### Minimum optical phonon frequency, bulk modulus, Young's modulus and maximum zone-centre phonon frequency without LO shift for a set of crystals that contain sulfur

The table lists 13 crystals that contain sulfur with their minimum optical phonon frequency, bulk modulus, Young's modulus and maximum zone-centre phonon frequency without LO shift. We calculate all values with MACE-MPA-0 in MACE.

```
crystal              min. optical phonon at Γ (cm⁻¹)  bulk modulus (GPa)  Young's modulus (GPa)  max. phonon at Γ, no LO shift (cm⁻¹)
Re2SO9 (Cmmm)                                -684.20               160.5                  257.1                                692.70
EuHfSO2 (P4/mmm)                             -152.29                99.8                  132.4                                485.59
AlInS3 (C2/m)                                 -52.38                60.8                   63.7                                352.09
Cd2Sn4Se3S3 (P2/m)                            -47.47                54.5                   49.2                                193.27
Zr2HfMoS8 (C2/m)                               12.87                35.6                   49.8                                317.90
La2CdS4 (spinel)                               22.81                52.3                   43.3                                293.03
Mg4TeSe2S (Pm)                                 48.31                44.0                   43.0                                294.98
BaSc2ZrS4 (C2/m)                               53.27                58.5                   86.4                                311.74
MgBe3Te2S2 (R3m)                               53.72                58.1                   71.4                                528.91
GaCuBS4 (I-4)                                  97.36                50.3                   69.8                                544.28
ScAl2GaS6 (R3)                                104.75                90.8                   94.3                                342.79
FeNiS4 (P2/m)                                 128.69               125.3                  185.9                                360.77
Li2S (antifluorite)                           303.33                38.3                   74.4                                349.51
```

Crystals with a higher Young's modulus mostly have a higher bulk modulus as well. An exception is Li2S against Cd2Sn4Se3S3. Its Young's modulus is higher (74.4 GPa against 49.2 GPa), yet its bulk modulus is lower (38.3 GPa against 54.5 GPa). Mg4TeSe2S shows the lowest Young's modulus, 43.0 GPa. Re2SO9 shows the highest, 257.1 GPa. A negative entry here does not describe a real negative frequency. It represents an imaginary frequency. When one appears, the structure is not stable in this form. These results say nothing about whether each crystal can be made. Some of the crystals exist only on paper.